For 7 crystals that contain aluminium, the formation energy, mean nearest-neighbour distance and density were calculated with SCAN in VASP and are given below.

```
crystal            formation energy (eV/atom)  mean nearest-neighbour distance (Å)  density (g/cm³)
YAlO3 (R-3c)                          -3.7279                               1.9557              5.4
SrZrAl2O6 (I-42m)                     -3.4016                               1.9767              5.4
Al3NiIrRu (P3m1)                      -0.9929                               2.5122              9.5
AlCu2Pt (P2/m)                        -0.5531                               2.5587             11.3
Al3Ru2 (P-3m1)                        -0.5951                               2.4857              6.2
ZrAlAg2BO6 (R3m)                      -2.1894                               1.7790              5.2
AlAuAsI (R3m)                         -0.3385                               2.4602              6.5
```

Across the table, mean nearest-neighbour distance and density largely rise together. Al3Ru2 has a larger mean nearest-neighbour distance than AlAuAsI, 2.4857 Å against 2.4602 Å, but a lower density, 6.2 g/cm³ against 6.5 g/cm³. This runs against the trend.